Mean nearest-neighbour distance and ionisation energy of films that contain oxygen

The table contains 8 films that contain oxygen together with their mean nearest-neighbour distance and ionisation energy, which were calculated with PBEsol in GPAW 26.7.0.

```
crystal,crystal structure,film,mean nearest-neighbour distance (Å),ionisation energy (eV)
AlInO3(100),C2/m,12.6 Å,1.85,6.7
ZrTiO4(100),Pmma,7.8 Å,1.92,6.7
ZrHfO4(010),P2_1/m,3.6 Å,1.98,6.1
Na2O(111),antifluorite,9.6 Å,2.40,3.1
ScInO3(11-20),R3c,10.8 Å,2.05,6.6
GeO2(0001),P3_221,9.5 Å,1.76,8.2
Ta2O5(010),Cmmm,19.5 Å,1.93,5.6
TaVO5(010),P2_1/m,3.7 Å,1.76,6.9
```

Of all the crystals in the table, GeO2(0001) had the highest ionisation energy (8.2 eV), and Na2O(111) had the lowest ionisation energy (3.1 eV). When the crystals were compared, those with a larger mean nearest-neighbour distance mostly had a lower ionisation energy. An exception to this was ScInO3(11-20): its mean nearest-neighbour distance (2.05 Å) was larger than that of Ta2O5(010) (1.93 Å), but its ionisation energy (6.6 eV) was higher than that of Ta2O5(010) (5.6 eV).